For 12 crystals of three elements we calculated the mean nearest-neighbour distance and Young's modulus with MACE-MPA-0, using MACE, and the results are collected in the following table.

```
crystal	structure	mean nearest-neighbour distance (Å)	Young's modulus (GPa)
SrMgB8	Pmn2_1	1.8840	204.59
TaGaN2	P3m1	1.9784	137.87
In3Sb2P	I-4m2	2.7362	49.83
Ni2AgAu	Pmm2	2.7164	119.20
TaNbC	P-3m1	2.1959	276.99
ZrGe3O8	Cmmm	1.9337	262.46
MnAlFe2	Heusler	2.4724	224.33
CuAgPt2	P4/mmm	2.7570	135.18
Fe4Si3Sn	R3	2.3466	212.11
Co8Pd3Ir3	P3m1	2.5463	256.54
Sc5CoSb3	P6_3/mcm	2.7889	89.07
BaAu4P2	R-3m	2.7290	31.61
```

As a rule of thumb for this table, the Young's modulus is lower in crystals whose mean nearest-neighbour distance is larger. Co8Pd3Ir3 and TaGaN2 go against this. Although Co8Pd3Ir3 has the larger mean nearest-neighbour distance of the two, 2.5463 Å against 1.9784 Å, its Young's modulus is higher, 256.54 GPa against 137.87 GPa.

The largest mean nearest-neighbour distance belongs to Sc5CoSb3 (2.7889 Å). The smallest mean nearest-neighbour distance belongs to SrMgB8 (1.8840 Å). The mean nearest-neighbour distance is almost identical for CuAgPt2 and BaAu4P2, 2.7570 Å against 2.7290 Å, yet their Young's moduli differ clearly, 135.18 GPa against 31.61 GPa.